Table of gap between filled and empty levels and maximum atomic spin moment for point defects in crystals that contain nitrogen

These are my rSCAN results from VASP for 13 point defects in crystals that contain nitrogen, listing the gap between filled and empty levels and maximum atomic spin moment of each. The structures were relaxed beforehand with r2SCAN, not with the method used for these values.

| crystal | crystal structure | defect | gap between filled and empty levels (eV) | max. spin moment of an atom (μB) |
|---|---|---|---|---|
| ZnH8Br2N4 | C2/m | N-on-Br antisite, cell of 30 atoms | 1.97 | 1.247 |
| BaC2S2N2 | C2/c | C vacancy, cell of 27 atoms | 1.80 | 0.740 |
| Ge3N4 | P31c | Ge vacancy (site 2 of 2), cell of 27 atoms | 0.39 | 0.657 |
| Ge2SiN4 | I-42d | Si vacancy, cell of 27 atoms | 0.75 | 0.563 |
| HfSi2Ge2SnN8 | P1 | Ge vacancy (site 1 of 2), cell of 27 atoms | 0.54 | 0.513 |
| YScAlInN4 | P2/m | Sc vacancy, cell of 31 atoms | 0.00 | 0.314 |
| AlN | wurtzite | H interstitial, cell of 37 atoms | 0.82 | 0.300 |
| YScInN3 | Cm | C-doped, cell of 24 atoms | 0.00 | 0.267 |
| MgSiN2 | I-42d | Si-on-N antisite, cell of 32 atoms | 0.38 | 0.241 |
| AlBN2 | P3m1 | Ge-doped, cell of 36 atoms | 0.68 | 0.194 |
| BN | zinc blende | Pb-doped, cell of 54 atoms | 0.12 | 0.144 |
| ScAlN2 | P3m1 | Se-doped, cell of 36 atoms | 0.00 | 0.134 |
| CaLiN | Pnma | Ca-on-Li antisite, cell of 24 atoms | 0.00 | 0.106 |

The mean gap between filled and empty levels is 0.00 eV among the 3 crystals that contain scandium, against 0.74 eV among those that don't. Crystals with a larger maximum atomic spin moment mostly have a larger gap between filled and empty levels as well, though not in every case. I'd point to the Ge vacancy in Ge3N4 and the H interstitial in AlN as one exception. The maximum atomic spin moment is 0.657 μB for the Ge vacancy in Ge3N4 and 0.300 μB for the H interstitial in AlN, while the gap between filled and empty levels is 0.39 eV for the Ge vacancy in Ge3N4 and 0.82 eV for the H interstitial in AlN, so the gap between filled and empty levels of the Ge vacancy in Ge3N4 is smaller despite its larger maximum atomic spin moment.